**Minimum direct gap and surface energy of films that contain phosphorus**

Here we turn to 11 films that contain phosphorus. Their minimum direct gap and surface energy, as calculated with r2SCAN in GPAW, are listed in the table that follows.

```
crystal          crystal structure    film  minimum direct gap (eV)  surface energy (J/m²)
In3SbAsP(010)                 Imm2   4.4 Å                     1.26                   0.45
AlIn2SbP2(010)                Imm2   8.6 Å                     1.00                   0.67
AlInAsP(11-20)                P3m1   8.2 Å                     2.14                   0.68
Al2InPN2(11-20)               P3m1   6.9 Å                     0.82                   0.87
Ba2PCl(11-20)                 R-3m   6.9 Å                     0.88                   0.69
AlSiP3(001)                   Pnma  12.1 Å                     0.89                   0.74
B2PN(11-20)                    R3m   8.6 Å                     1.33                   0.43
BaCd2P2(10-11)               P-3m1   3.4 Å                     1.56                   0.51
B4PN3(010)                      Cm   4.1 Å                     0.47                   1.53
Ag3PS4(100)                 Pmn2_1   3.8 Å                     2.07                   0.43
Mg3P2(111)                   Pn-3m   3.5 Å                     1.74                   0.60
```

The table suggests that the surface energy generally runs against the minimum direct gap: crystals whose minimum direct gap is larger mostly have a surface energy that is lower. Looking closely, AlInAsP(11-20) and In3SbAsP(010) do not fit the pattern. The minimum direct gap is 2.14 eV for AlInAsP(11-20) and 1.26 eV for In3SbAsP(010), while the surface energy is 0.68 J/m² for AlInAsP(11-20) and 0.45 J/m² for In3SbAsP(010), so the surface energy of AlInAsP(11-20) is higher. For the 3 crystals that contain nitrogen, the mean surface energy is 0.94 J/m², and for all the others it is 0.60 J/m².